### Computed mean nearest-neighbour distance, work function and surface energy for a set of films with (110) faces

Here you find 9 films with (110) faces with their mean nearest-neighbour distance, work function and surface energy, each calculated with LDA in VASP.

```
crystal        crystal structure    film  mean nearest-neighbour distance (Å)  work function (eV)  surface energy (J/m²)
InCdAg(110)                 Fmmm   9.3 Å                               2.7891               4.505                   0.82
Co2NiSi6(110)               Immm   9.2 Å                               2.2766               5.343                   1.70
GaSb(110)            zinc blende   6.4 Å                               2.6229               4.849                   0.68
Fe2CoNi(110)              P4/mmm   5.1 Å                               2.3918               5.157                   3.16
Na3Pb2(110)                 C2/m  10.1 Å                               3.1641               2.520                   0.22
LiInO(110)                P4/mmm   4.1 Å                               2.0981               4.064                   0.68
AlIr(110)              CsCl type  10.5 Å                               2.5301               5.281                   2.18
HgPd(110)                 P4/mmm  12.7 Å                               2.7786               4.855                   1.17
NbAlRu2(110)             Heusler   8.6 Å                               2.5644               4.746                   2.90
```

Co2NiSi6(110) has the largest work function in the table, 5.343 eV, and Na3Pb2(110) has the smallest, 2.520 eV. In general, a larger work function goes with a higher surface energy in this table. Co2NiSi6(110) does not fit this tendency: its work function is larger than that of Fe2CoNi(110) (5.343 eV against 5.157 eV), yet its surface energy is lower, 1.70 J/m² against 3.16 J/m².